## Films with (110) faces: ionisation energy, minimum direct gap and electron affinity

I ran PBE0 calculations in the unnamed plane-wave code for 7 films with (110) faces, and the table collects the resulting ionisation energy, minimum direct gap and electron affinity. The atomic positions and cells had been relaxed with PBEsol before I ran these calculations.

| crystal | crystal structure | film | ionisation energy (eV) | minimum direct gap (eV) | electron affinity (eV) |
|---|---|---|---|---|---|
| MgF2(110) | rutile | 13.1 Å | 10.932 | 9.0 | 1.98 |
| Si2N2O(110) | Cmc2_1 | 9.4 Å | 8.008 | 6.1 | 2.13 |
| SiGeO4(110) | I4_1md | 4.3 Å | 10.341 | 5.8 | 4.57 |
| ScAlN2(110) | P4/mmm | 17.2 Å | 4.503 | 2.9 | 1.61 |
| ScInN2(110) | P4/mmm | 4.5 Å | 4.440 | 2.2 | 3.00 |
| InAs(110) | zinc blende | 10.8 Å | 5.560 | 1.9 | 3.67 |
| ScNiSb(110) | half-Heusler | 14.9 Å | 4.260 | 1.2 | 3.27 |

If I sort the table by ionisation energy, MgF2(110) comes out on top at 10.932 eV and ScNiSb(110) at the bottom at 4.260 eV. The minimum direct gap and the ionisation energy largely move in step: the larger the one, the higher the other, as a rule. Si2N2O(110) and SiGeO4(110) break the pattern. With 6.1 eV, Si2N2O(110) has the larger minimum direct gap (against 5.8 eV for SiGeO4(110)), while its ionisation energy of 8.008 eV is lower than the 10.341 eV of SiGeO4(110).